### Table of crystals of space group P-6 with their maximum atomic spin moment, formation energy and volume per atom

Each row of the table belongs to one of 11 crystals of space group P-6 and shows its maximum atomic spin moment, formation energy and volume per atom, as VASP calculates them with PBE.

```
crystal       max. spin moment of an atom (μB)  formation energy (eV/atom)  volume per atom (Å³)
Lu2Fe9Ni3Sb7                              2.64                       -0.06                  16.9
Fe3Pt3Sb2As                               2.66                        0.09                  16.4
Lu2Ni12As7                                0.00                       -0.51                  13.6
Zr2Mn3Fe9As7                              2.13                       -0.30                  13.5
Y2Co12As7                                 0.98                       -0.46                  13.4
Li2Ni12As7                                0.00                       -0.36                  13.3
Ti3Co3Si2Ge                               0.12                       -0.73                  13.2
Zn2Co12Sb3P4                              0.34                       -0.24                  13.0
K2Fe12P7                                  1.40                       -0.31                  12.6
Cr12AsP6                                  2.21                       -0.36                  12.2
Li2Co12As3P4                              0.75                       -0.51                  11.9
```

Of all entries, Fe3Pt3Sb2As has the highest formation energy, at 0.09 eV/atom, and Ti3Co3Si2Ge the lowest formation energy, at -0.73 eV/atom. Crystals with a higher formation energy mostly have a larger maximum atomic spin moment as well.

The tendency does not hold for Zn2Co12Sb3P4 and Cr12AsP6. Although Zn2Co12Sb3P4 has a higher formation energy (-0.24 eV/atom against -0.36 eV/atom), its maximum atomic spin moment is smaller than that of Cr12AsP6 (0.34 μB against 2.21 μB). Another exception comes from Li2Ni12As7 and Li2Co12As3P4. The formation energy of Li2Ni12As7 is higher (-0.36 eV/atom versus -0.51 eV/atom), yet Li2Ni12As7 has a smaller maximum atomic spin moment than Li2Co12As3P4, with 0.00 μB compared with 0.75 μB. Crystals that contain antimony, 3 in this table, reach a mean formation energy of -0.07 eV/atom, while the others average -0.44 eV/atom.